## Calculated density and lattice parameter a of crystals of space group Fm-3m that contain bromine

Here we report calculated density and lattice parameter a for 6 crystals of space group Fm-3m that contain bromine. All values come from LDA calculations run in SIESTA.

```
crystal     density (g/cm³)    a (Å)
Cs2AgBiBr6            5.247  11.0369
TiSnBr6               3.536  10.6665
Rb2TeBr6              4.567  10.4206
KBa2BrO6              5.677   8.3055
Ba2NaBrO6             5.979   8.0725
Ba2LiBrO6             6.073   7.9391
```

At the top end of the lattice parameter a values sits Cs2AgBiBr6 with 11.0369 Å. At the bottom end is Ba2LiBrO6 with 7.9391 Å. On the whole, the lattice parameter a falls as the density rises. Cs2AgBiBr6 and TiSnBr6 run against this pattern. Cs2AgBiBr6 has the higher density (5.247 g/cm³ vs. 3.536 g/cm³), and still its lattice parameter a, 11.0369 Å, is larger than the 10.6665 Å found for TiSnBr6. The 3 crystals that contain oxygen have a mean lattice parameter a of 8.1057 Å, compared with 10.7080 Å for the rest.